## Computed maximum atomic spin moment and maximum gap near the Fermi level in point defects in crystals that contain sulfur

Here we consider 9 point defects in crystals that contain sulfur and report their maximum atomic spin moment and maximum gap near the Fermi level, which were calculated at the SCAN level with VASP. The structures used here had previously been relaxed with PBE.

| crystal | crystal structure | defect | max. spin moment of an atom (μB) | max. gap near the Fermi level (eV) |
|---|---|---|---|---|
| KSbS2 | C2/c | S-on-Sb antisite, cell of 32 atoms | 0.31 | 0.8 |
| CrCuS2 | R3m | Br-doped, cell of 28 atoms | 3.12 | 0.9 |
| BaFe2S4 | I4/m | Ba vacancy, cell of 27 atoms | 2.94 | 0.9 |
| Li2S | Immm | Bi-doped, +3.6% biaxial strain in the (110) plane, cell of 24 atoms | 0.53 | 1.4 |
| Mg3TeSeS | P3m1 | Mg vacancy (next to 1 Se and 3 Te), cell of 53 atoms | 0.31 | 1.5 |
| Sr4Se3S | R-3m | Bi-doped, cell of 32 atoms | 0.46 | 1.5 |
| BaPbS2O8 | Pmc2_1 | S vacancy (site 2 of 2), cell of 23 atoms | 0.84 | 1.8 |
| KCrS2 | R-3m | S interstitial, cell of 29 atoms | 3.03 | 2.0 |
| Mg2PbS3O12 | P6_3/m | H interstitial, cell of 37 atoms | 0.38 | 3.5 |

The largest maximum gap near the Fermi level in the table belongs to the H interstitial in Mg2PbS3O12 (3.5 eV), and the smallest to the S-on-Sb antisite in KSbS2 (0.8 eV). The maximum atomic spin moment does not follow the maximum gap near the Fermi level in any recognizable way across these crystals.